Computed effective electron mass, elastic constant C11 and mean nearest-neighbour distance: crystals that contain gallium

Using CP2K 2026.2 with PBE+D3, we computed effective electron mass, elastic constant C11 and mean nearest-neighbour distance for 6 crystals that contain gallium. The values follow.

| crystal | structure | electron mass (mₑ) | C11 (GPa) | mean nearest-neighbour distance (Å) |
|---|---|---|---|---|
| GaBSbAs | R3m | 0.3 | 156.46 | 2.2417 |
| GaInS2 | P6_3mc | 0.2 | 88.38 | 2.4502 |
| GaInS2 | P-6m2 | 0.2 | 90.02 | 2.4544 |
| AlGa2As2P | I-4m2 | 0.1 | 138.49 | 2.4292 |
| GaBP2 | R3m | 0.3 | 207.02 | 2.0743 |
| GaInS2 | R3m | 0.2 | 88.64 | 2.4546 |

Of all entries, GaBP2 has the highest elastic constant C11, at 207.02 GPa, and GaInS2 (P6_3mc) the lowest, at 88.38 GPa. Broadly, a crystal with a larger mean nearest-neighbour distance has a lower elastic constant C11.

An exception: GaInS2 (P-6m2) has the larger mean nearest-neighbour distance (2.4544 Å against 2.4502 Å for GaInS2 (P6_3mc)) but a higher elastic constant C11 (90.02 GPa against 88.38 GPa). For the 3 entries that contain indium, the mean elastic constant C11 comes to 89.01 GPa, compared with 167.32 GPa for the rest.